This table lists 11 crystals that contain oxygen together with their minimum optical phonon frequency and bulk modulus, each computed with PBEsol as implemented in the unnamed code.

| crystal | structure | min. optical phonon at Γ (cm⁻¹) | bulk modulus (GPa) |
|---|---|---|---|
| SrNb2PbO6 | P4/mmm | −35.8 | 192.3 |
| SnSiO4 | P-3m1 | −236.1 | 102.4 |
| Na2TlAgO2 | I4mm | 40.0 | 39.4 |
| Ga2AgAuO4 | P-6m2 | 43.1 | 164.5 |
| Sr2LaRuO6 | R-3 | 103.0 | 126.7 |
| Ti2Sb2O7 | Fd-3m | −203.9 | 183.4 |
| LaLuAl2O6 | P-3m1 | 85.2 | 172.1 |
| LuTaO4 | Cmc2_1 | 62.2 | 107.2 |
| ZrSiO4 | F-43m | 49.2 | 106.9 |
| Ge2CO6 | C2 | 131.8 | 74.4 |
| ScAl2InO6 | R3 | 169.5 | 185.7 |

The data provide no clear evidence of a correlation between the bulk modulus and the minimum optical phonon frequency. The bulk modulus of Ti2Sb2O7 (183.4 GPa) is very close to that of ScAl2InO6 (185.7 GPa), whereas their minimum optical phonon frequencies are distinctly different, at −203.9 cm⁻¹ and 169.5 cm⁻¹ respectively. Where a phonon frequency in the table is negative, it is to be read as imaginary. An imaginary frequency implies that this form of the structure is not stable.